The table lists outward shift of the neighbours and density of states near the Fermi level for 8 tungsten vacancies. All values were calculated with r2SCAN in VASP.

\begin{tabular}{lrrrr}
\hline
crystal & crystal structure & defect & mean outward shift of neighbours (Å) & DOS within 0.4 eV of the Fermi level (states/eV per atom) \\
\hline
WB2 & P6\_3/mmc & W vacancy, cell of 47 atoms & -0.050 & 0.254 \\
Nb2W3 & I4/mmm & W vacancy (next to 8 W), cell of 24 atoms & -0.042 & 0.715 \\
W2B & I4/mcm & W vacancy, cell of 23 atoms & -0.040 & 0.457 \\
WMo3N4 & P-3m1 & W vacancy, cell of 31 atoms & -0.002 & 0.368 \\
Al5W & P6\_322 & W vacancy, cell of 47 atoms & 0.001 & 0.216 \\
NbWC2 & P-6m2 & W vacancy, cell of 31 atoms & 0.013 & 0.276 \\
W2MoN3 & R32 & W vacancy, cell of 23 atoms & 0.067 & 0.421 \\
WMoN2 & P-6m2 & W vacancy, cell of 35 atoms & 0.080 & 0.452 \\
\hline
\end{tabular}

The density of states near the Fermi level ranges from 0.216 states/eV per atom for the W vacancy in Al5W to 0.715 states/eV per atom for the W vacancy in Nb2W3. The outward shift of the neighbours does not follow the density of states near the Fermi level in any clear way here. The W vacancy in W2B and the W vacancy in WMoN2 have nearly the same density of states near the Fermi level, 0.457 states/eV per atom and 0.452 states/eV per atom. Their outward shift of the neighbours differs clearly, with -0.040 Å for the W vacancy in W2B and 0.080 Å for the W vacancy in WMoN2.